Crystals of space group Fm-3m that contain oxygen: lattice parameter a, band gap, density and formation energy from calculation

The table below lists the lattice parameter a, band gap, density and formation energy of 10 crystals of space group Fm-3m that contain oxygen, all calculated with PBEsol in VASP.

```json
[
  {"crystal": "BaBiO3", "a (Å)": 8.73, "band gap (eV)": 0.000, "density (g/cm³)": 7.87, "formation energy (eV/atom)": -1.890},
  {"crystal": "TiPb2BiO6", "a (Å)": 8.24, "band gap (eV)": 0.000, "density (g/cm³)": 9.12, "formation energy (eV/atom)": -1.632},
  {"crystal": "Ba2FeWO6", "a (Å)": 8.05, "band gap (eV)": 0.000, "density (g/cm³)": 7.77, "formation energy (eV/atom)": -2.493},
  {"crystal": "HfNbPb2O6", "a (Å)": 8.15, "band gap (eV)": 0.000, "density (g/cm³)": 9.61, "formation energy (eV/atom)": -2.345},
  {"crystal": "La2MnNiO6", "a (Å)": 7.63, "band gap (eV)": 0.291, "density (g/cm³)": 7.28, "formation energy (eV/atom)": -2.550},
  {"crystal": "SrZr2PbO6", "a (Å)": 8.28, "band gap (eV)": 2.942, "density (g/cm³)": 6.72, "formation energy (eV/atom)": -2.944},
  {"crystal": "NbVAg2O6", "a (Å)": 7.69, "band gap (eV)": 0.350, "density (g/cm³)": 6.67, "formation energy (eV/atom)": -1.713},
  {"crystal": "Sr2ZrPbO6", "a (Å)": 8.35, "band gap (eV)": 2.675, "density (g/cm³)": 6.50, "formation energy (eV/atom)": -2.548},
  {"crystal": "Cs2NbSbO6", "a (Å)": 8.20, "band gap (eV)": 1.313, "density (g/cm³)": 6.93, "formation energy (eV/atom)": -1.927},
  {"crystal": "Sr2TiTaO6", "a (Å)": 7.93, "band gap (eV)": 0.000, "density (g/cm³)": 6.67, "formation energy (eV/atom)": -3.184}
]
```

Sorting the table by band gap reveals a broad trend: crystals with a larger band gap mostly have a lower density. One pair that goes against it is La2MnNiO6 and Sr2TiTaO6. Although La2MnNiO6 has the larger band gap, 0.291 eV compared with 0.000 eV, its density of 7.28 g/cm³ is higher than the 6.67 g/cm³ of Sr2TiTaO6.